The table lists the lattice parameter a, minimum direct gap and density of 9 crystals of space group R3m that contain nitrogen, calculated with LAK in VASP. The mean atomic masses were derived from the formulas alone.

| crystal | a (Å) | minimum direct gap (eV) | density (g/cm³) | mean atomic mass (u) |
|---|---|---|---|---|
| MgSnN2 | 3.43 | 0.2 | 4.977 | 43 |
| YAlN2 | 3.41 | 3.1 | 4.127 | 36 |
| NaSiNO | 3.65 | 0.5 | 2.045 | 20 |
| YSc2Ga2N5 | 3.22 | 2.0 | 5.614 | 39 |
| AlBN2 | 2.87 | 5.1 | 3.294 | 16 |
| InAlN2 | 3.33 | 1.5 | 5.320 | 42 |
| GaAlN2 | 3.16 | 3.5 | 4.646 | 31 |
| YSc2In2N5 | 3.33 | 2.3 | 6.180 | 48 |
| ScAlN2 | 3.28 | 3.7 | 3.267 | 25 |

Across the table, the minimum direct gap ranged from 0.2 eV for MgSnN2 to 5.1 eV for AlBN2. Where the lattice parameter a was larger, the minimum direct gap was usually smaller. YAlN2 (lattice parameter a 3.41 Å, minimum direct gap 3.1 eV) and YSc2Ga2N5 (lattice parameter a 3.22 Å, minimum direct gap 2.0 eV) did not fit: the crystal with the larger lattice parameter a had the larger minimum direct gap. The mean minimum direct gap was 3.4 eV for the 5 crystals that contain aluminium and 1.2 eV for all other entries.